Calculated volume per atom and band gap on the k-point mesh of crystals that contain iron

For 16 crystals that contain iron, the volume per atom and band gap on the k-point mesh were calculated with PBE+U, using VASP, and the results are collected in the following table. Gaps under 0.1 eV are given as zero.

| crystal | volume per atom (Å³) | gap on the k-point mesh (eV) |
|---|---|---|
| Eu2FeSb2 (P6_3mc) | 29.6 | 0.0 |
| Gd6Fe7Pt16 (Fm-3m) | 17.5 | 0.0 |
| Ba2GaFeO5 (Ima2) | 15.1 | 2.2 |
| La2FeO4 (Cmce) | 14.5 | 2.5 |
| Na3Fe2F7 (I4/mmm) | 14.1 | 2.6 |
| Eu3MnFeC6 (P6_3/m) | 14.1 | 0.0 |
| Cd2FeGeO5 (P4/nmm) | 13.5 | 0.3 |
| EuFe10Os2 (Immm) | 13.4 | 0.0 |
| La4Fe3O10 (I4/mmm) | 13.1 | 0.0 |
| MnFeAs2O7 (C2) | 13.0 | 1.6 |
| K2V4Fe2O13 (C2/m) | 12.9 | 0.9 |
| V3Fe3O8 (C2/m) | 11.4 | 1.4 |
| LiV3Fe2O8 (R3m) | 11.0 | 1.3 |
| Li4FeCu3F12 (P-1) | 10.9 | 0.0 |
| Zn2Cr3FeO8 (C2/m) | 10.9 | 2.4 |
| Fe5B3O9F (Cm) | 10.7 | 2.6 |

The 3 crystals that contain europium have a mean band gap on the k-point mesh of 0.0 eV, compared with 1.4 eV for the remainder. The band gap on the k-point mesh and the volume per atom show no discernible correlation here.